The distance to the site's neighbours and density of states near the Fermi level given below were computed for 9 point defects in crystals that contain silicon at the PBEsol level, with the unnamed code used for all runs.

| crystal | crystal structure | defect | mean distance to neighbours (Å) | DOS within 0.4 eV of the Fermi level (states/eV per atom) |
|---|---|---|---|---|
| WSi2 | I4/mmm | Cd-doped, cell of 27 atoms | 2.6854 | 0.244 |
| Co3NiSi8 | Cmmm | 3.12% Ge | 2.3452 | 0.262 |
| CaSi2 | R-3m | 12.5% Sb, −1.2% biaxial strain in the (0001) plane | 2.5912 | 0.329 |
| BaSi2 | CdI2 type | 11.1% Sc | 3.0200 | 0.336 |
| ZrTi3Si4 | Pm | 6.25% Al | 2.6433 | 0.405 |
| Ti2WMoSi4 | Pmm2 | 25% Ge, +1.5% biaxial strain in the (001) plane | 2.7835 | 0.462 |
| ZrNi2Si2 | I4/mmm | 25% Ga | 2.3261 | 0.677 |
| Nb5Si3 | P6_3/mcm | 10% Hf | 2.6757 | 0.743 |
| V3Si | Pm-3n | Ga-doped, cell of 32 atoms | 2.6497 | 1.252 |

In terms of density of states near the Fermi level, Ga-doped V3Si comes out on top with 1.252 states/eV per atom, and Cd-doped WSi2 at the bottom with 0.244 states/eV per atom. The values of density of states near the Fermi level show no clear dependence on distance to the site's neighbours here. Cd-doped WSi2 and Nb5Si3 with 10% Hf have almost the same distance to the site's neighbours (2.6854 Å and 2.6757 Å), but clearly differ in density of states near the Fermi level (0.244 states/eV per atom and 0.743 states/eV per atom).